PBEsol calculations in VASP give the density of states near the Fermi level and substitution energy of the 10 boron-doped crystals listed here.

```
crystal	crystal structure	defect	DOS within 0.4 eV of the Fermi level (states/eV per atom)	substitution energy (eV)
Pt2Si3Sn2C3	P3m1	B-doped, cell of 40 atoms	0.242	0.37
Si3Ge2C	P3m1	B-doped, +2.25% biaxial strain in the (0001) plane, cell of 24 atoms	0.127	-1.19
Nb5C2N3	P-6m2	B-doped, cell of 40 atoms	0.462	1.37
Si5C	I-4m2	B-doped, cell of 30 atoms	0.147	-0.74
Zr5Al2C3	R-3m	B-doped, cell of 30 atoms	0.400	1.30
Si2Ge3Sn	P3m1	B-doped, cell of 24 atoms	0.098	0.86
Si3GeC2	I-4m2	B-doped, cell of 30 atoms	0.179	-0.53
Si2GeC	R3m	B-doped, cell of 64 atoms	0.210	-1.25
Hf2Mo2CN	Cmmm	B-doped, cell of 24 atoms	0.601	2.59
TiTa2C3	P-3m1	B-doped, cell of 24 atoms	0.306	0.11
```

The highest substitution energy in the table belongs to B-doped Hf2Mo2CN, 2.59 eV, the lowest to B-doped Si2GeC, −1.25 eV. As a rule, where the density of states near the Fermi level is higher, the substitution energy is higher too. B-doped Si2GeC and B-doped Si2Ge3Sn run against this: B-doped Si2GeC has the higher density of states near the Fermi level (0.210 states/eV per atom against 0.098 states/eV per atom), yet its substitution energy is lower (−1.25 eV against 0.86 eV). For the 6 crystals that contain silicon, the mean substitution energy is −0.41 eV. For the rest it is 1.34 eV.

Each defect is neutral, and its energy counts atoms as exchanged with the pure elements.